12 crystals of space group C222 that contain oxygen listed. Their volume per atom, formation energy and lattice parameter b were calculated with LDA, run in VASP 6.6.1.

```
crystal,volume per atom (Å³),formation energy (eV/atom),b (Å)
NbV3O8,11.0,-2.7743,9.2989
Nb3WO8,11.1,-2.7843,8.4832
Si2SnO6,15.9,-2.5832,9.4752
ZrSi2O6,16.9,-3.2277,9.8647
Zr3HfO8,13.8,-3.8444,10.5501
NbW3O8,10.7,-2.3990,8.2306
ZrGe2O6,19.0,-2.3918,10.1782
Nb3VO8,11.0,-2.9007,8.5424
TiGe2O6,17.3,-2.3320,9.6617
Si2GeO6,14.4,-2.7052,8.9852
HfSi2O6,16.7,-3.2666,9.7702
Ge2SnO6,17.9,-1.7291,9.7026
```

Largest value of lattice parameter b is for Zr3HfO8 (10.5501 Å). Smallest is for NbW3O8 (8.2306 Å). Crystals with a larger lattice parameter b mostly have a larger volume per atom too. Not without exceptions. One case that does not fit: Zr3HfO8 against TiGe2O6. The lattice parameter b of Zr3HfO8 is larger (10.5501 Å against 9.6617 Å). Its volume per atom is smaller (13.8 Å³ against 17.3 Å³).